Comparing crystals that contain tellurium by volume per atom and Young's modulus

This page gives calculated volume per atom and Young's modulus for 14 crystals that contain tellurium. The calculations were done in UPET 0.3.1 at the PET-OMat-S+D3(BJ) level. Keep in mind that the mean atomic mass is worked out from the formula alone.

```
crystal         structure  volume per atom (Å³)  Young's modulus (GPa)  mean atomic mass (u)
GaInTeSe               Cm                  30.3                     33                 97.78
In4TeSe2S              Pm                  30.3                     34                 97.11
Cd4HgTe3Se2          Imm2                  32.3                     34                119.10
Al3Ga5Te8            P3m1                  30.0                     38                 90.65
Mg3Zn2CdHg2Te8         C2                  32.4                     38                108.63
Bi4AsTeSe3Br           Cm                  29.8                     39                135.53
Sb4TeSe5               Cm                  27.4                     41                100.95
Bi2Sb2Te3Se3           Pm                  30.2                     46                128.12
Zn3HgTe4             P3m1                  29.9                     48                113.39
Sb4As4Te6Se5S         P-1                  26.7                     50                 98.96
Zn5Te3Se2           I-4m2                  25.9                     61                 86.76
Zn3TeSe2            I-4m2                  24.5                     64                 80.28
Mo2TeSe3            P-3m1                  20.9                     81                 92.74
Mo2TeSeS2             R3m                  19.4                     90                 77.10
```

On the whole, the volume per atom and the Young's modulus move in opposite directions: a larger volume per atom tends to come with a lower Young's modulus. Mg3Zn2CdHg2Te8 and GaInTeSe go the other way. Although the volume per atom of Mg3Zn2CdHg2Te8 (32.4 Å³) is larger than that of GaInTeSe (30.3 Å³), the Young's modulus of Mg3Zn2CdHg2Te8 (38 GPa) is higher than that of GaInTeSe (33 GPa). Mo2TeSeS2 comes out with the highest Young's modulus, at 90 GPa, while GaInTeSe has the lowest Young's modulus, at 33 GPa.